Calculated maximum atomic spin moment, distance to the site's neighbours and change in volume per atom of point defects in crystals that contain oxygen

The table below lists the maximum atomic spin moment, distance to the site's neighbours and change in volume per atom of 10 point defects in crystals that contain oxygen, all calculated with PBEsol in the unnamed code.

\begin{tabular}{lrrrrr}
\hline
crystal & crystal structure & defect & max. spin moment of an atom (μB) & mean distance to neighbours (Å) & change in volume (\%) \\
\hline
Li2O & antifluorite & As-doped, cell of 48 atoms & 0.3 & 2.31 & 7.187 \\
InGaZnO4 & R3m & Cd-doped, cell of 28 atoms & 0.2 & 2.13 & 2.816 \\
TiNiO3 & R-3 & In-doped, cell of 40 atoms & 1.4 & 2.14 & 2.365 \\
YPO4 & I4\_1/amd & F-doped, cell of 36 atoms & 0.1 & 2.13 & 1.768 \\
NiO & R-3m & Rh-doped, cell of 28 atoms & 1.3 & 2.09 & 1.615 \\
ZrSiO4 & Imm2 & 12.5\% Sb, −1.5\% biaxial strain in the (110) plane & 0.2 & 1.98 & -0.823 \\
Y2Si2O7 & P2\_1/m & B-doped, cell of 44 atoms & 0.3 & 1.48 & -1.089 \\
Nb2O5 & C2/c & Pt-doped, cell of 28 atoms & 0.3 & 1.97 & -1.112 \\
KLaTaFeO6 & P4mm & 8.33\% N & 2.4 & 1.95 & -1.393 \\
LiVMnO4 & Cmcm & 12.5\% N & 3.4 & 1.77 & -2.841 \\
\hline
\end{tabular}

The change in volume per atom ranges from -2.841 % for LiVMnO4 with 12.5% N up to 7.187 % for As-doped Li2O. As a rule, though not without exceptions, a larger change in volume per atom goes together with a larger distance to the site's neighbours in this table. A case that runs against it is B-doped Y2Si2O7, whose change in volume per atom of -1.089 % exceeds the -1.393 % of KLaTaFeO6 with 8.33% N, while its distance to the site's neighbours of 1.48 Å is smaller than the value for KLaTaFeO6 with 8.33% N, 1.95 Å.